# Computed maximum gap near the Fermi level, distance to the site's neighbours and change in volume per atom of tungsten-doped crystals

For 8 tungsten-doped crystals, the maximum gap near the Fermi level, distance to the site's neighbours and change in volume per atom given here were obtained from calculations with PBEsol, performed in the unnamed code.

```
crystal,crystal structure,defect,max. gap near the Fermi level (eV),mean distance to neighbours (Å),change in volume (%)
GaCuSe2,I-42d,"W-doped, cell of 40 atoms",0.2,2.3970,2.015
CaF2,fluorite,"W-doped, cell of 24 atoms",4.5,2.3983,1.629
ZnTe,zinc blende,"W-doped, cell of 32 atoms",1.1,2.6025,0.301
GaP,zinc blende,"W-doped, cell of 32 atoms",0.6,2.3259,0.284
KLi4NbO5,P-1,"W-doped, cell of 44 atoms",3.6,1.9603,-0.282
BaTiO3,P4mm,"W-doped, cell of 40 atoms",1.7,1.9463,-0.315
CdSiP2,I-42d,"W-doped, cell of 32 atoms",0.5,2.3386,-1.113
ZrO2,P2_1/c,"W-doped, cell of 24 atoms",2.7,2.0918,-1.203
```

In the present set, the distance to the site's neighbours offers no clear indication of the maximum gap near the Fermi level. The largest maximum gap near the Fermi level in the table belongs to W-doped CaF2, with 4.5 eV. The smallest maximum gap near the Fermi level is that of W-doped GaCuSe2, with 0.2 eV. With distances to the site's neighbours of 2.3970 Å and 2.3983 Å, W-doped GaCuSe2 and W-doped CaF2 are nearly alike in this respect. Their maximum gaps near the Fermi level, however, are 0.2 eV and 4.5 eV respectively.